# Calculated density and mean nearest-neighbour distance of crystals of space group Imm2

For 13 crystals of space group Imm2, the density and mean nearest-neighbour distance were calculated with CHGNet 0.3.0 using the chgnet package. The results are given in the table below. The mean atomic mass column was determined from the composition alone and did not depend on the calculations.

| crystal | density (g/cm³) | mean nearest-neighbour distance (Å) | mean atomic mass (u) |
|---|---|---|---|
| Al2BAsP2 | 3.035 | 2.15 | 34 |
| Al3AsP2 | 2.789 | 2.39 | 36 |
| BaCaTi2O6 | 4.724 | 2.01 | 37 |
| Al3As2P | 3.225 | 2.41 | 44 |
| TiTa2CrO8 | 7.093 | 1.99 | 49 |
| CoNiIrSi6 | 6.438 | 2.32 | 53 |
| Mg3Te2Se | 3.530 | 2.67 | 68 |
| In3SbP2 | 5.015 | 2.62 | 88 |
| GaIn4As5 | 5.289 | 2.61 | 90 |
| AlGa6Sb7 | 5.147 | 2.68 | 93 |
| CoNiPt | 13.736 | 2.56 | 104 |
| In2Te3 | 5.302 | 2.81 | 122 |
| ZnCdHgTe3 | 6.167 | 2.78 | 127 |

- The density was highest for CoNiPt (13.736 g/cm³) and lowest for Al3AsP2 (2.789 g/cm³).
- When the crystals were compared pairwise, the one with the higher density usually also had the higher mean atomic mass.
- The trend was broken by TiTa2CrO8 and AlGa6Sb7: although the density was higher for TiTa2CrO8 (7.093 g/cm³) than for AlGa6Sb7 (5.147 g/cm³), the mean atomic mass of TiTa2CrO8 was lower, at 49 u against 93 u.
- Because density is mean atomic mass over volume per atom, the larger volume per atom of AlGa6Sb7 (29.9 Å³, against 11.5 Å³ for TiTa2CrO8) makes it less dense than TiTa2CrO8 despite its heavier atoms.
- An additional deviation was observed between CoNiIrSi6 and GaIn4As5. Compared with GaIn4As5, CoNiIrSi6 showed a higher density (6.438 g/cm³ against 5.289 g/cm³), while its mean atomic mass was lower (53 u against 90 u).
- The lower density of GaIn4As5 compared with CoNiIrSi6, despite its heavier atoms, is explained by the volume per atom: 28.4 Å³ for GaIn4As5 against 13.7 Å³ for CoNiIrSi6.
- Grouping the crystals showed that the 4 that contain phosphorus had an average density of 3.516 g/cm³, while the remaining ones had an average of 6.381 g/cm³.

These calculations did not establish whether every crystal listed can be synthesised. Some are known only as hypothetical structures.